Gap between filled and empty levels and defect formation energy of point defects in crystals that contain gallium

We used the unnamed code with r2SCAN to calculate the gap between filled and empty levels and defect formation energy of 11 point defects in crystals that contain gallium. The table shows the values.

<table>
<tr><th>crystal</th><th>crystal structure</th><th>defect</th><th>gap between filled and empty levels (eV)</th><th>defect formation energy (eV)</th></tr>
<tr><td>GaAlN2</td><td>P3m1</td><td>Al interstitial, +2% biaxial strain in the (0001) plane, cell of 33 atoms</td><td>0.000</td><td>7.56</td></tr>
<tr><td>GaInN2</td><td>Cm</td><td>N vacancy (site 6 of 6), cell of 35 atoms</td><td>0.000</td><td>2.40</td></tr>
<tr><td>Ga2HgSe4</td><td>I-4</td><td>Hg-on-Ga antisite (site 1 of 2), cell of 35 atoms</td><td>0.000</td><td>2.35</td></tr>
<tr><td>LuGaIn2O6</td><td>R3</td><td>Ga vacancy, cell of 39 atoms</td><td>0.121</td><td>10.46</td></tr>
<tr><td>Ga2SbAs</td><td>P-4m2</td><td>Sb-on-As antisite, cell of 32 atoms</td><td>0.479</td><td>0.44</td></tr>
<tr><td>AlGaBAs3</td><td>P3m1</td><td>Al-on-Ga antisite, cell of 24 atoms</td><td>0.589</td><td>-0.29</td></tr>
<tr><td>AlGaCu2S4</td><td>I-4</td><td>Al-on-Ga antisite, cell of 32 atoms</td><td>1.797</td><td>-1.05</td></tr>
<tr><td>GaAlP2</td><td>I-42d</td><td>Ga-on-Al antisite, cell of 32 atoms</td><td>1.916</td><td>0.44</td></tr>
<tr><td>Al2GaInN4</td><td>P-42m</td><td>In-on-Al antisite, cell of 32 atoms</td><td>2.124</td><td>3.22</td></tr>
<tr><td>Mg2Al3GaO8</td><td>R-3m</td><td>O vacancy (next to 3 Al and 1 Mg), cell of 27 atoms</td><td>2.680</td><td>7.26</td></tr>
<tr><td>AlGaO3</td><td>R32</td><td>Ga-on-Al antisite, cell of 40 atoms</td><td>4.847</td><td>3.11</td></tr>
</table>

The Ga vacancy in LuGaIn2O6 has the highest defect formation energy, at 10.46 eV, and the Al-on-Ga antisite in AlGaCu2S4 the lowest, at -1.05 eV. The gap between filled and empty levels shows no clear trend with the defect formation energy. For the 3 crystals that contain oxygen, the mean defect formation energy is 6.94 eV, against 1.88 eV for the rest. The defects are neutral. Their energies are for atoms exchanged with the pure elements.